We computed the band gap and electron affinity of 17 films with (110) faces at the HSE06 level in VASP, and the table gathers the values. The geometries used throughout were relaxed beforehand with PBEsol, a different method from the one used for the properties.

| crystal | crystal structure | film | band gap (eV) | electron affinity (eV) |
|---|---|---|---|---|
| SnSeS(110) | I4_1md | 5.3 Å | 1.63 | 4.422 |
| CdS(110) | zinc blende | 12.4 Å | 2.57 | 4.051 |
| InAs(110) | zinc blende | 12.9 Å | 1.24 | 3.992 |
| AgCl(110) | rock salt | 3.8 Å | 3.22 | 3.797 |
| Pb4TeSe2S(110) | P4mm | 15.4 Å | 0.87 | 3.710 |
| InSb(110) | zinc blende | 13.9 Å | 1.21 | 3.671 |
| ZnS(110) | zinc blende | 11.4 Å | 3.64 | 3.113 |
| SiGe(110) | zinc blende | 5.9 Å, H-capped | 2.22 | 2.912 |
| Na3Bi(110) | Fm-3m | 5.4 Å | 0.37 | 2.757 |
| SiC(110) | zinc blende | 7.7 Å, H-capped | 3.03 | 2.739 |
| ScAlN2(110) | P4/mmm | 8.6 Å | 2.52 | 1.731 |
| KNaLi2Te2(110) | Pmma | 4.6 Å | 2.81 | 1.667 |
| RbI(110) | CsCl type | 18.5 Å | 4.22 | 1.407 |
| NaLiCl2(110) | P4/mmm | 13.4 Å | 6.58 | 1.104 |
| CsCl(110) | rock salt | 12.2 Å | 5.38 | 1.062 |
| LiH(110) | rock salt | 5.6 Å | 4.22 | 0.929 |
| CsF(110) | rock salt | 4.3 Å | 5.78 | 0.863 |

The electron affinity ranges from 0.863 eV for CsF(110) to 4.422 eV for SnSeS(110). Crystals with a larger electron affinity mostly show a smaller band gap, although not every pair need follow this.

One exception is given by CdS(110) and Na3Bi(110): the electron affinity is larger for CdS(110) (4.051 eV) than for Na3Bi(110) (2.757 eV), while the band gap is larger for CdS(110) (2.57 eV) than for Na3Bi(110) (0.37 eV). The tendency also fails for AgCl(110) compared with SiGe(110). The electron affinity of AgCl(110) is larger (3.797 eV against 2.912 eV), and yet its band gap is larger than that of SiGe(110) (3.22 eV against 2.22 eV).